This log entry collects the defect formation energy, density of states near the Fermi level and maximum shift of a host atom of 8 point defects in crystals that contain platinum, calculated at the PBEsol level in VASP 6.6.1.

| crystal | crystal structure | defect | defect formation energy (eV) | DOS within 0.4 eV of the Fermi level (states/eV per atom) | max. shift of a host atom (Å) |
|---|---|---|---|---|---|
| NiPtSi2 | P4mm | Si vacancy (next to 2 Ni, 4 Pt and 4 Si), cell of 31 atoms | 0.714 | 0.191 | 0.19 |
| PtTeSe | P2_1/m | Pt-on-Se antisite, cell of 24 atoms | 0.982 | 0.302 | 0.38 |
| Al2Pt | antifluorite | O interstitial, cell of 25 atoms | -1.519 | 0.357 | 0.22 |
| PtBiTe | P2_13 | Te-on-Pt antisite, cell of 24 atoms | 2.157 | 0.411 | 0.27 |
| BaPtAs | P2_13 | Pt vacancy, cell of 23 atoms | 1.439 | 0.447 | 0.07 |
| ZrPtSi2 | Pmc2_1 | Pt vacancy, cell of 31 atoms | 2.471 | 0.470 | 0.14 |
| Fe6NiPt | P4/mmm | Ni vacancy, cell of 31 atoms | 1.738 | 1.029 | 0.09 |
| Pt | fcc | N interstitial, cell of 28 atoms | 2.364 | 1.240 | 0.19 |

On the whole, defect formation energy and density of states near the Fermi level rise together. Where the defect formation energy is higher, the density of states near the Fermi level is mostly higher too. Compared with the O interstitial in Al2Pt, the Si vacancy in NiPtSi2 has a higher defect formation energy, 0.714 eV against -1.519 eV, and nevertheless a lower density of states near the Fermi level, 0.191 states/eV per atom against 0.357 states/eV per atom. The N interstitial in Pt has the highest density of states near the Fermi level of the set, 1.240 states/eV per atom, while the lowest density of states near the Fermi level is that of the Si vacancy in NiPtSi2, 0.191 states/eV per atom.